Calculated maximum zone-centre phonon frequency without LO shift and volume per atom of crystals of space group Imm2 that contain phosphorus

For 9 crystals of space group Imm2 that contain phosphorus, the maximum zone-centre phonon frequency without LO shift and volume per atom were calculated with GFN1-xTB using tblite, and the results are collected in the table below.

| crystal | max. phonon at Γ, no LO shift (cm⁻¹) | volume per atom (Å³) |
|---|---|---|
| B3As2P | 737 | 12.69 |
| Al3As2P | 404 | 21.50 |
| Al6GaAs6P | 408 | 21.91 |
| AlGa2P3 | 380 | 22.10 |
| Ga3As2P | 308 | 23.45 |
| In7As2P3N2 | 384 | 23.72 |
| In7As3P3N | 374 | 25.42 |
| In7AsP6 | 350 | 26.80 |
| In3As2P | 326 | 27.51 |

- Of the crystals listed, In3As2P has the largest volume per atom (27.51 Å³) and B3As2P the smallest (12.69 Å³).
- Sorting the table by volume per atom shows the maximum zone-centre phonon frequency without LO shift generally decreasing, with some exceptions.
- For In7As3P3N and Ga3As2P the pattern is reversed: In7As3P3N has the larger volume per atom (25.42 Å³ vs 23.45 Å³) but the higher maximum zone-centre phonon frequency without LO shift (374 cm⁻¹ vs 308 cm⁻¹).
- The volume per atom increases at each step along B3As2P 12.69 Å³, Al3As2P 21.50 Å³, Ga3As2P 23.45 Å³, In3As2P 27.51 Å³, in which a single element is replaced by the next one down its group.
- The mean volume per atom is 25.86 Å³ among the 4 crystals that contain indium and 20.33 Å³ among the rest.